## Computed maximum zone-centre phonon frequency without LO shift, product of resistivity and mean free path and c-axis Drude plasma energy in crystals of two elements

For this exercise I calculated the maximum zone-centre phonon frequency without LO shift, product of resistivity and mean free path and c-axis Drude plasma energy of 6 crystals of two elements with PBE, running VASP, and collected the results in the table below.

| crystal | max. phonon at Γ, no LO shift (cm⁻¹) | resistivity × mean free path (×10⁻¹⁶ Ω m²) | c-axis Drude plasma energy (eV) |
|---|---|---|---|
| In3Cu (P4/mmm) | 120.1 | 8.84 | 7.63 |
| MnPd (P4/mmm) | 208.5 | 10.90 | 7.05 |
| Al3Co (R-3m) | 366.4 | 9.55 | 5.64 |
| NbW4 (I4/mmm) | 247.6 | 12.33 | 5.61 |
| HfH2 (I4/mmm) | 1372.2 | 18.89 | 4.04 |
| IrO2 (rutile) | 719.5 | 12.25 | 3.06 |

On the whole, maximum zone-centre phonon frequency without LO shift falls as c-axis Drude plasma energy rises in this table, though not in every case. There are exceptions, such as Al3Co and NbW4: Al3Co has the higher c-axis Drude plasma energy (5.64 eV against 5.61 eV), yet its maximum zone-centre phonon frequency without LO shift is higher (366.4 cm⁻¹ against 247.6 cm⁻¹).